# Calculated densities of states near the Fermi level for a set of crystals that contain cobalt

VASP calculations with LDA give the densities of states near the Fermi level of the 11 crystals that contain cobalt listed here. All crystal structures had been relaxed with PBE prior to these calculations. Unlike the other columns, the mean atomic mass is fixed by the formula alone. Whether every one of these crystals can be made is not shown by these calculations. Some exist only on paper.

```
crystal,structure,DOS within 0.2 eV of the Fermi level (states/eV per atom),mean atomic mass (u)
TaCo3Ru3Mo,Pm,0.946,94.6
CoNi2Pd,F-43m,1.643,70.7
CoNiAs2,P-3m1,0.680,66.9
NbCo3Ru3Mo,Pm,0.939,83.6
Co3Ru3WMo,Pm,0.773,95.0
Ta2Co,I4/mcm,0.869,140.3
Nb2AlCoS2,Pm,0.390,56.0
ZrHfCo4Si4,C2/m,0.551,61.8
Al3Co,P4/mmm,0.461,35.0
CoNiSiGe,P2_1,0.474,54.6
CoNiSiGe,Pmc2_1,0.367,54.6
```

Where the mean atomic mass is higher, the density of states near the Fermi level is usually higher too. One departure: Co3Ru3WMo exceeds CoNi2Pd in mean atomic mass (95.0 u against 70.7 u), while its density of states near the Fermi level of 0.773 states/eV per atom is lower than the 1.643 states/eV per atom of CoNi2Pd. The mean density of states near the Fermi level is 0.464 states/eV per atom for the 3 crystals that contain silicon and 0.838 states/eV per atom for all others.